## Band gap, Poisson's ratio and volume per atom of crystals that contain sulfur

The table below lists band gap, Poisson's ratio and volume per atom for 11 crystals that contain sulfur. All values are calculated, using PBEsol+D3(BJ) in GPAW 26.7.0.

```
crystal	structure	band gap (eV)	Poisson's ratio	volume per atom (Å³)
Li2S	antifluorite	3.16	0.199	14.56
Sr4TeS3	Pm-3m	1.94	0.240	28.15
Li2S	Pnma	3.64	0.244	13.42
Li2S	P6_3/mmc	2.81	0.247	14.75
Sr4Te3S	Pm-3m	1.59	0.247	32.51
Zn4SeS3	P-43m	1.90	0.321	19.41
BeCdSeS	P3m1	1.01	0.327	19.81
TlCuS2	P-4m2	0.00	0.370	21.14
Cd2SeS	P-4m2	0.74	0.385	25.49
Hg2SeS	P-4m2	0.00	0.404	26.49
Se3S	Im-3m	0.00	0.432	19.69
```

Crystals with a higher Poisson's ratio mostly have a smaller band gap. It's a tendency, not a rule. The trend breaks for Li2S (Pnma) and Li2S (antifluorite). Their Poisson's ratios are 0.244 and 0.199, their band gaps 3.64 eV and 3.16 eV. So Li2S (Pnma) has the higher Poisson's ratio but a larger band gap.